## Table of crystals of four elements with formation energy, mean nearest-neighbour distance and density

The following table holds formation energy, mean nearest-neighbour distance and density of 16 crystals of four elements, as computed with r2SCAN in the unnamed code. The mean atomic mass follows from the formula of each crystal and is no output of the calculations.

| crystal | structure | formation energy (eV/atom) | mean nearest-neighbour distance (Å) | mean atomic mass (u) | density (g/cm³) |
|---|---|---|---|---|---|
| ZrHf2TiO8 | Pmm2 | −3.57 | 2.02 | 52.01 | 7.967 |
| InGeSbTe4 | I-4m2 | −0.08 | 2.99 | 117.09 | 6.239 |
| Li2VO2F | C2/m | −2.67 | 1.98 | 19.30 | 3.873 |
| CdAg2GeSe4 | I-42m | −0.37 | 2.49 | 89.58 | 5.625 |
| AlGa3In2Sb6 | P3m1 | −0.22 | 2.69 | 99.70 | 5.327 |
| HfTiAsC | P4/mmm | −0.49 | 2.40 | 78.32 | 8.466 |
| Al5GaAs3P3 | P3m1 | −0.65 | 2.40 | 43.53 | 3.338 |
| HfCo2SiGe | Cmcm | −0.52 | 2.36 | 79.41 | 9.694 |
| RbHg2AsSe | I-4m2 | −0.39 | 2.78 | 128.11 | 6.228 |
| Y2CdSiO6 | R-3 | −3.00 | 1.93 | 41.43 | 5.919 |
| TiNb2CN2 | P-6m2 | −1.06 | 2.20 | 45.62 | 7.067 |
| HfTiPb2O6 | I4/m | −2.63 | 2.12 | 73.68 | 9.393 |
| LiMoBiO6 | Imma | −1.51 | 2.00 | 45.32 | 4.761 |
| Sr2HfPbO6 | P4/mmm | −2.72 | 2.24 | 65.69 | 7.525 |
| Al3GaP2N2 | P3m1 | −0.63 | 2.06 | 30.08 | 3.259 |
| SrHfTi2O6 | P4/mmm | −2.96 | 2.06 | 45.78 | 6.615 |

For the formation energy, InGeSbTe4 leads the table with −0.08 eV/atom, and ZrHf2TiO8 comes last with −3.57 eV/atom. The table shows the mean nearest-neighbour distance mostly following the formation energy: higher formation energy, larger mean nearest-neighbour distance. Not every pair follows the pattern. For Al3GaP2N2 and Sr2HfPbO6, the formation energies are −0.63 eV/atom and −2.72 eV/atom, so Al3GaP2N2 has the higher formation energy, yet the mean nearest-neighbour distances are 2.06 Å and 2.24 Å, and the mean nearest-neighbour distance of Al3GaP2N2 is the smaller one. Likewise, the comparison of LiMoBiO6 with SrHfTi2O6 runs against the tendency. LiMoBiO6 has the higher formation energy, −1.51 eV/atom compared with −2.96 eV/atom, but its mean nearest-neighbour distance of 2.00 Å is smaller than the 2.06 Å we compute for SrHfTi2O6. Among these crystals, 7 contain oxygen. Their formation energy averages −2.72 eV/atom, while the rest average −0.49 eV/atom.